**Crystals of three elements: bulk modulus and minimum optical phonon frequency**

Below are 11 crystals of three elements. For each one the table gives the bulk modulus and minimum optical phonon frequency, as calculated with PET-OMat-S in UPET.

| crystal | bulk modulus (GPa) | min. optical phonon at Γ (cm⁻¹) |
|---|---|---|
| Zr4Sb5P3 (Pm) | 76.3 | 66.8 |
| GaIn2N3 (Pm) | 131.2 | 79.4 |
| Cu2AgPt (Pmm2) | 140.2 | 84.2 |
| TiCoF6 (P4/mmm) | 74.1 | 84.2 |
| Be3BiN (Pmmm) | 94.1 | 94.8 |
| TiAl2Ni3 (P-3m1) | 159.1 | 97.2 |
| Y2Ni2Ge (Immm) | 92.9 | 117.6 |
| Lu2MgC2 (P-3m1) | 111.7 | 135.0 |
| MoSi2C3 (Imm2) | 198.4 | 150.3 |
| VSiC2 (R3m) | 196.2 | 164.8 |
| Al2CoRu (P4/mmm) | 180.4 | 174.8 |

The highest bulk modulus in the table belongs to MoSi2C3 (198.4 GPa). The lowest bulk modulus belongs to TiCoF6 (74.1 GPa). There is a general tendency for the bulk modulus to be higher in crystals whose minimum optical phonon frequency is higher.

Counterexample: Y2Ni2Ge, minimum optical phonon frequency 117.6 cm⁻¹, bulk modulus 92.9 GPa, against Cu2AgPt, minimum optical phonon frequency 84.2 cm⁻¹, bulk modulus 140.2 GPa. The minimum optical phonon frequency is higher for Y2Ni2Ge, the bulk modulus lower. A further exception is Be3BiN compared with GaIn2N3. Its minimum optical phonon frequency is higher, 94.8 cm⁻¹ against 79.4 cm⁻¹, but its bulk modulus of 94.1 GPa is lower than the 131.2 GPa of GaIn2N3.